Calculated with PBEsol in VASP, the maximum shift of a host atom and maximum gap near the Fermi level of 9 point defects in crystals that contain gallium are summarized in the following table.

```
crystal	crystal structure	defect	max. shift of a host atom (Å)	max. gap near the Fermi level (eV)
Y2GaN3	P3m1	Y interstitial, cell of 25 atoms	2.0	0.27
GaAlP2	P3m1	P vacancy (next to 3 Al and 1 Ga), cell of 35 atoms	0.2	0.77
Sc2GaInO6	P-3m1	Cu interstitial, cell of 31 atoms	0.8	0.81
GaAl3N4	P-42m	N interstitial, −3% biaxial strain in the (001) plane, cell of 33 atoms	0.7	1.17
MgZnGa4O8	F-43m	O vacancy (next to 3 Ga and 1 Zn), cell of 27 atoms	0.3	1.23
Al2GaInP4	P3m1	Li interstitial, cell of 33 atoms	0.1	1.30
Ga2B3N5	Cm	N vacancy (site 2 of 5), cell of 29 atoms	0.3	1.48
GaInO3	R32	Ga-on-In antisite, cell of 40 atoms	0.2	1.53
AlGaCu2O4	P-3m1	Cu vacancy, cell of 31 atoms	0.0	1.75
```

Among the crystals listed, the largest maximum shift of a host atom is found for the Y interstitial in Y2GaN3, at 2.0 Å, while the Cu vacancy in AlGaCu2O4 has the smallest, at 0.0 Å. There is a clear tendency for the maximum gap near the Fermi level to be smaller in crystals whose maximum shift of a host atom is larger. For the N interstitial in GaAl3N4 and the P vacancy in GaAlP2, the trend does not hold: the maximum shift of a host atom is 0.7 Å for the N interstitial in GaAl3N4 and 0.2 Å for the P vacancy in GaAlP2, whereas the maximum gap near the Fermi level is 1.17 eV and 0.77 eV, respectively, so the maximum gap near the Fermi level of the N interstitial in GaAl3N4 is larger. The 3 crystals that contain nitrogen have a mean maximum shift of a host atom of 1.0 Å, compared with 0.3 Å for the rest.